**Band gap and electron affinity of films with (11-20) faces, as calculated**

What you see in the table are the band gap and electron affinity of 16 films with (11-20) faces, calculated with HSE06 using VASP 6.6.1. Before any of this, the structures had already been relaxed with r2SCAN.

\begin{tabular}{lrrrr}
\hline
crystal & crystal structure & film & band gap (eV) & electron affinity (eV) \\
\hline
MgO(11-20) & wurtzite & 16.5 Å & 4.7 & 2.023 \\
LaLuO3(11-20) & P3m1 & 3.7 Å & 4.0 & 1.381 \\
MgTe(11-20) & wurtzite & 11.5 Å & 3.4 & 2.949 \\
ScInO3(11-20) & P3m1 & 6.7 Å & 3.3 & 2.828 \\
Al2In2P3N(11-20) & P3m1 & 3.8 Å & 3.0 & 3.183 \\
ScGaN2(11-20) & P3m1 & 6.7 Å & 3.0 & 2.074 \\
HgCdTe2(11-20) & P3m1 & 4.6 Å & 2.6 & 3.257 \\
Li5NCl2(11-20) & R-3m & 5.4 Å & 2.4 & 1.373 \\
Al3GaBiAs3(11-20) & R3m & 4.1 Å & 2.3 & 3.376 \\
ZnHgSe2(11-20) & P3m1 & 8.3 Å & 2.1 & 4.136 \\
AlGa3InP5(11-20) & R3m & 7.8 Å & 2.0 & 3.836 \\
GaAlAs2(11-20) & R3m & 8.0 Å & 1.7 & 3.857 \\
HgSe(11-20) & wurtzite & 8.9 Å & 1.5 & 4.410 \\
B3AsP2(11-20) & P3m1 & 9.8 Å & 1.2 & 4.713 \\
In5Sb3As2(11-20) & R3m & 6.7 Å & 0.9 & 4.236 \\
AlGa2Sb2As(11-20) & P3m1 & 6.4 Å & 0.7 & 4.543 \\
\hline
\end{tabular}

Of all the crystals here, MgO(11-20) has the largest band gap, at 4.7 eV, and AlGa2Sb2As(11-20) has the smallest, at 0.7 eV. Roughly speaking, the crystals with the larger electron affinity are the ones with the smaller band gap, though there are exceptions.

MgTe(11-20) and Li5NCl2(11-20) go against the trend. MgTe(11-20) has the larger electron affinity of the two (2.949 eV versus 1.373 eV), but its band gap of 3.4 eV is larger than the 2.4 eV we get for Li5NCl2(11-20). A quick split helps here: the 3 crystals that contain oxygen come to 4.0 eV in mean band gap, the others to 2.1 eV.